Calculated longitudinal speed of sound and Poisson's ratio of crystals of space group P4mm

Calculations with MACE-MPA-0 in MACE gave the longitudinal speed of sound and Poisson's ratio shown here. The set covers 12 crystals of space group P4mm. The mean atomic mass was not computed in these runs. It is set by the composition.

\begin{tabular}{lrrr}
\hline
crystal & longitudinal speed of sound (km/s) & Poisson's ratio & mean atomic mass (u) \\
\hline
HfTiCN & 7.297 & 0.232 & 63.1 \\
MnCoNi9Pt & 5.786 & 0.293 & 69.8 \\
Mn5Co3NiPt & 5.561 & 0.295 & 70.5 \\
AlCoRuSn & 5.637 & 0.298 & 76.4 \\
TiAlCoAg & 5.328 & 0.312 & 60.4 \\
Ta3V3N4 & 6.011 & 0.317 & 75.2 \\
TiAlCuAg & 5.281 & 0.320 & 61.6 \\
TiAlNiAg & 5.293 & 0.323 & 60.4 \\
NiPd & 5.099 & 0.328 & 82.6 \\
Nb5Co11 & 5.863 & 0.338 & 69.5 \\
TiTaNbRu3 & 5.097 & 0.357 & 104.2 \\
BaZrAl4Au4 & 3.502 & 0.367 & 112.4 \\
\hline
\end{tabular}

In most cases, where the Poisson's ratio is higher, the longitudinal speed of sound is lower. Not all pairs follow the trend. Nb5Co11 has a higher Poisson's ratio than TiAlCoAg (0.338 vs. 0.312). Its longitudinal speed of sound is higher, though: 5.863 km/s vs. 5.328 km/s. Top of the range in Poisson's ratio: BaZrAl4Au4, 0.367. Bottom: HfTiCN, 0.232.